### Calculated density of states near the Fermi level, formation energy and mean nearest-neighbour distance across crystals that contain selenium

The values of density of states near the Fermi level, formation energy and mean nearest-neighbour distance in the table come from rev-vdW-DF2 calculations in VASP on 9 crystals that contain selenium. Unlike the other columns, the mean atomic mass depends only on the formula.

| crystal | structure | mean atomic mass (u) | DOS within 0.2 eV of the Fermi level (states/eV per atom) | formation energy (eV/atom) | mean nearest-neighbour distance (Å) |
|---|---|---|---|---|---|
| Re2TeSe2S | P3m1 | 115 | 0.8 | -0.0748 | 2.517 |
| MoPbSe4 | P3m1 | 103 | 0.7 | -0.0978 | 2.748 |
| ZnFeSe2 | P-4m2 | 70 | 0.9 | -0.1871 | 2.481 |
| Cd4TeSe3 | P4/mmm | 102 | 0.3 | -0.4149 | 2.834 |
| Ga2TeSe2 | R-3m | 85 | 0.3 | -0.3398 | 2.616 |
| FeSe | NiAs type | 67 | 1.1 | -0.1155 | 2.495 |
| NbSeS | P-3m1 | 68 | 0.9 | -1.0471 | 2.519 |
| TaPt2Te3Se3 | P3m1 | 132 | 0.5 | -0.3744 | 2.633 |
| CdSe | Cmcm | 96 | 0.1 | -0.3849 | 2.765 |

The table places Cd4TeSe3 at the top in mean nearest-neighbour distance, with 2.834 Å, and ZnFeSe2 at the bottom, with 2.481 Å. Crystals with a larger mean nearest-neighbour distance mostly have a lower density of states near the Fermi level. MoPbSe4 and Ga2TeSe2 run against this tendency: MoPbSe4 has the larger mean nearest-neighbour distance of the two (2.748 Å against 2.616 Å), yet its density of states near the Fermi level, 0.7 states/eV per atom, is higher than that of Ga2TeSe2, 0.3 states/eV per atom.